Here you find 8 crystals that contain gallium with their mean nearest-neighbour distance and estimated Vickers hardness, each calculated with PET-OMat-S in UPET 0.3.1.

| crystal | mean nearest-neighbour distance (Å) | estimated Vickers hardness (GPa) |
|---|---|---|
| Al2GaInSb4 (P-4m2) | 2.7241 | 3.7 |
| AlGa4InSb6 (Cm) | 2.7026 | 3.9 |
| Ga3In3Sb5As (Cm) | 2.6829 | 3.4 |
| GaIn4As3P2 (R3m) | 2.5817 | 4.3 |
| Al2Ga2SbAs2P (Ama2) | 2.4747 | 5.6 |
| Al2Ga6AsP7 (P3m1) | 2.3929 | 7.0 |
| Ga5As4N (R3m) | 2.3317 | 4.8 |
| Al4GaIn7N12 (P3m1) | 2.0148 | 10.6 |

In general, a higher estimated Vickers hardness goes with a smaller mean nearest-neighbour distance in this table. The tendency breaks for Al2GaInSb4 and Ga3In3Sb5As. With 3.7 GPa against 3.4 GPa, the estimated Vickers hardness of Al2GaInSb4 is higher, yet its mean nearest-neighbour distance (2.7241 Å) is larger than that of Ga3In3Sb5As (2.6829 Å). The mean estimated Vickers hardness is 4.2 GPa for the 4 crystals that contain antimony and 6.7 GPa for the rest. The estimated Vickers hardness is highest for Al4GaIn7N12, at 10.6 GPa, and lowest for Ga3In3Sb5As, at 3.4 GPa.